All of the numbers in the following table come from calculations with PBEsol, run in ABINIT 10.8.3. They give the surface energy and work function of 8 films with (111) faces.

```json
[
  {"crystal": "W(111)", "crystal structure": "bcc", "film": "6.4 Å", "surface energy (J/m²)": 4.05, "work function (eV)": 4.175},
  {"crystal": "Ta3Cu(111)", "crystal structure": "Cu3Au type", "film": "4.6 Å", "surface energy (J/m²)": 2.54, "work function (eV)": 4.594},
  {"crystal": "Rh(111)", "crystal structure": "fcc", "film": "6.5 Å", "surface energy (J/m²)": 2.42, "work function (eV)": 5.207},
  {"crystal": "Sc3Al(111)", "crystal structure": "Cu3Au type", "film": "12.6 Å", "surface energy (J/m²)": 1.40, "work function (eV)": 3.808},
  {"crystal": "Al2Pt(111)", "crystal structure": "antifluorite", "film": "13.6 Å", "surface energy (J/m²)": 1.33, "work function (eV)": 4.229},
  {"crystal": "Au(111)", "crystal structure": "fcc", "film": "9.5 Å", "surface energy (J/m²)": 1.03, "work function (eV)": 5.293},
  {"crystal": "Al(111)", "crystal structure": "fcc", "film": "16.3 Å", "surface energy (J/m²)": 1.02, "work function (eV)": 4.113},
  {"crystal": "LiAu3(111)", "crystal structure": "Cu3Au type", "film": "6.9 Å", "surface energy (J/m²)": 0.97, "work function (eV)": 4.790}
]
```

Of all the crystals listed, W(111) has the highest surface energy (4.05 J/m²) and LiAu3(111) the lowest (0.97 J/m²). For these crystals, the work function varies without any clear link to the surface energy.